This table gives calculated shear modulus, minimum optical phonon frequency and transverse speed of sound for 18 crystals that contain carbon. The calculations used PET-MAD-S 1.6 and were run in UPET 0.3.1.

```
crystal      structure  shear modulus (GPa)  min. optical phonon at Γ (cm⁻¹)  transverse speed of sound (km/s)
Si4GeC5             Cm               170.90                            212.4                             6.690
Sc2CN           P4/mmm               120.71                            241.7                             5.481
Ti2VCN2         I4/mmm               150.93                            174.4                             5.245
Ti4MoC2N3          R3m               143.02                             82.0                             4.905
Zr5CN4            R-3m               142.27                            101.6                             4.493
TiNbSiC            R3m               104.06                            202.1                             4.319
Ti4AlSbC2        P-6m2                94.75                             88.3                             4.243
Nb5MoP3C3         P3m1               109.43                             70.0                             3.925
Ta3V7C6          P-62m               125.65                             96.0                             3.603
HfMoC2          P4/mmm               133.07                            111.1                             3.471
Ta3MoC4           Pmmm               136.29                           -128.6                             3.228
Ta4NbC5           R-3m               135.81                             75.0                             3.224
Hf6CN5           P-3m1               140.49                             66.7                             3.221
HfTa2SiC4         P3m1                86.79                             74.3                             3.034
Ga5In3C6            Pm                55.48                             55.9                             2.978
Ca3Hf3Ge2C2      P-4m2                61.48                             48.2                             2.958
GeSn3C2         Cmc2_1                52.41                             59.4                             2.854
HfTaSiC            R3m                77.52                            114.0                             2.609
```

As a rule, though with some exceptions, the transverse speed of sound is higher for crystals whose shear modulus is higher. Compared with TiNbSiC, Hf6CN5 has a higher shear modulus (140.49 GPa versus 104.06 GPa) but a lower transverse speed of sound (3.221 km/s versus 4.319 km/s), contrary to the general pattern. The comparison of Ta4NbC5 with Ti4AlSbC2 also runs against the tendency. With a shear modulus of 135.81 GPa, compared with 94.75 GPa for Ti4AlSbC2, Ta4NbC5 has the higher shear modulus of the two, but its transverse speed of sound is lower: 3.224 km/s against 4.243 km/s. Values of the transverse speed of sound extend from 6.690 km/s in the case of Si4GeC5 to 2.609 km/s in the case of HfTaSiC. In terms of shear modulus, Ti4MoC2N3 (143.02 GPa) and Hf6CN5 (140.49 GPa) are almost indistinguishable. Their transverse speed of sound, however, is 4.905 km/s and 3.221 km/s respectively. The 5 crystals that contain hafnium have a mean transverse speed of sound of 3.059 km/s, compared with 4.245 km/s for the rest.

Imaginary phonon frequencies appear in the table with a negative sign. Their presence means that the structure, as given, is not stable. Calculations of this kind do not show whether all of these crystals can be made, and some of them exist only on paper.